### Crystals of three elements: band gap and effective electron mass

This file holds band gap and effective electron mass for 6 crystals of three elements. The values come from LDA calculations run in CP2K 2026.2. Structure relaxation was done with PBEsol prior to the calculations listed here. The column for mean atomic mass is taken from the formula. No calculation was needed for it.

| crystal | structure | band gap (eV) | mean atomic mass (u) | electron mass (mₑ) |
|---|---|---|---|---|
| Ge2SiN4 | Imma | 2.244 | 32.8 | 0.38 |
| InAsO4 | P3_121 | 2.265 | 42.3 | 0.38 |
| Y2InN3 | P-3m1 | 1.196 | 55.8 | 0.40 |
| VGaO4 | Cmmm | 0.336 | 30.8 | 0.70 |
| YScN2 | R3m | 2.097 | 40.5 | 0.88 |
| Na3V6N11 | P4bm | 0.762 | 26.4 | 1.40 |

Among these crystals, the band gap of InAsO4 is largest, at 2.265 eV. The band gap of VGaO4 is smallest, at 0.336 eV. As a rule of thumb, a larger band gap comes with a smaller effective electron mass in this table. Some crystals do not follow it. YScN2 is an exception. Its band gap is larger than that of Y2InN3 (2.097 eV against 1.196 eV). Yet its effective electron mass is larger: 0.88 mₑ against 0.40 mₑ.